For 8 crystals of three elements, the elastic constant C12 and density were calculated with PBEsol using VASP 6.6.1, and the results are collected in the following table.

```
crystal   structure  C12 (GPa)  density (g/cm³)
TaGaNi2     Heusler        205           11.865
YCdAg2      Heusler         79            8.568
Sr2WO4       I4/mmm         67            7.194
GaInN2        I-42d        130            6.647
Sn3TeSe2      P-3m1         26            6.386
SrGa2H2       P-3m1         28            5.057
Sr2CaSe3      P-3m1         24            4.418
Mg3PH3        Pm-3m         21            1.618
```

Of the crystals listed, TaGaNi2 has the highest elastic constant C12 (205 GPa), while the lowest elastic constant C12 belongs to Mg3PH3 (21 GPa). The density and the elastic constant C12 broadly rise together. Where the density is higher, the elastic constant C12 is usually higher too. Comparing YCdAg2 with GaInN2 shows a departure from the tendency: YCdAg2 has the higher density (8.568 g/cm³ versus 6.647 g/cm³) but the lower elastic constant C12 (79 GPa versus 130 GPa). For the 3 crystals that contain gallium, the elastic constant C12 averages 121 GPa. The remaining entries average 43 GPa.